Minimum optical phonon frequency and electronic permittivity of crystals of space group C2/m

The minimum optical phonon frequency and electronic permittivity of 8 crystals of space group C2/m were calculated with PBEsol in Quantum ESPRESSO and are listed below.

```
crystal	min. optical phonon at Γ (cm⁻¹)	electronic relative permittivity
YSc2Al3N6	-114	8.03
Na2CO3	-74	2.38
In2Ge2O7	-66	3.94
K2BrCl	61	2.52
V2ZnO6	73	6.17
NaN3	122	2.37
Li5SbO5	167	3.31
GaAlN2	169	6.46
```

Minimum optical phonon frequency: maximum 169 cm⁻¹ (GaAlN2), minimum −114 cm⁻¹ (YSc2Al3N6). In this table, electronic permittivity and minimum optical phonon frequency show no clear relation. Negative entries in the phonon table denote imaginary frequencies. Their presence shows that the structure is not stable in this form.